Below are 8 films that contain strontium with their density of states near the Fermi level, mean nearest-neighbour distance and work function. Each value was computed in GPAW at the PBEsol level.

```json
[
  {"crystal": "SrZrPI(11-20)", "crystal structure": "R3m", "film": "4.0 Å", "DOS within 0.2 eV of the Fermi level (states/eV per atom)": 1.1, "mean nearest-neighbour distance (Å)": 2.708, "work function (eV)": 2.756},
  {"crystal": "SrNi2SbAs(101)", "crystal structure": "–", "film": "8 Å, Sb at the surface", "DOS within 0.2 eV of the Fermi level (states/eV per atom)": 0.8, "mean nearest-neighbour distance (Å)": 2.472, "work function (eV)": 4.450},
  {"crystal": "SrNi2As2(101)", "crystal structure": "I4/mmm", "film": "11.4 Å", "DOS within 0.2 eV of the Fermi level (states/eV per atom)": 0.6, "mean nearest-neighbour distance (Å)": 2.452, "work function (eV)": 4.487},
  {"crystal": "SrBi3(111)", "crystal structure": "Cu3Au type", "film": "11.5 Å", "DOS within 0.2 eV of the Fermi level (states/eV per atom)": 0.7, "mean nearest-neighbour distance (Å)": 3.384, "work function (eV)": 3.742},
  {"crystal": "SrCu2O3(100)", "crystal structure": "Pmmn", "film": "5.9 Å", "DOS within 0.2 eV of the Fermi level (states/eV per atom)": 0.6, "mean nearest-neighbour distance (Å)": 2.003, "work function (eV)": 4.122},
  {"crystal": "SrNi2GeAs(101)", "crystal structure": "–", "film": "8 Å, Ge at the surface", "DOS within 0.2 eV of the Fermi level (states/eV per atom)": 0.4, "mean nearest-neighbour distance (Å)": 2.423, "work function (eV)": 4.386},
  {"crystal": "SrAl2Ga2(010)", "crystal structure": "Imm2", "film": "8.9 Å", "DOS within 0.2 eV of the Fermi level (states/eV per atom)": 0.4, "mean nearest-neighbour distance (Å)": 2.750, "work function (eV)": 3.792},
  {"crystal": "BaSr(010)", "crystal structure": "–", "film": "13 Å, Ba at the surface", "DOS within 0.2 eV of the Fermi level (states/eV per atom)": 1.2, "mean nearest-neighbour distance (Å)": 4.085, "work function (eV)": 2.604}
]
```

In most cases, where the mean nearest-neighbour distance is larger, the work function is smaller. Compare SrNi2SbAs(101) and SrCu2O3(100). SrNi2SbAs(101) has the larger mean nearest-neighbour distance, 2.472 Å against 2.003 Å. Its work function, 4.450 eV, is still larger than the 4.122 eV of SrCu2O3(100).

Mean nearest-neighbour distance: 2.708 Å for SrZrPI(11-20), 2.750 Å for SrAl2Ga2(010). Work function: 2.756 eV and 3.792 eV. Close in the first, clearly apart in the second. The mean nearest-neighbour distance is largest for BaSr(010) and smallest for SrCu2O3(100). The two values are 4.085 Å and 2.003 Å.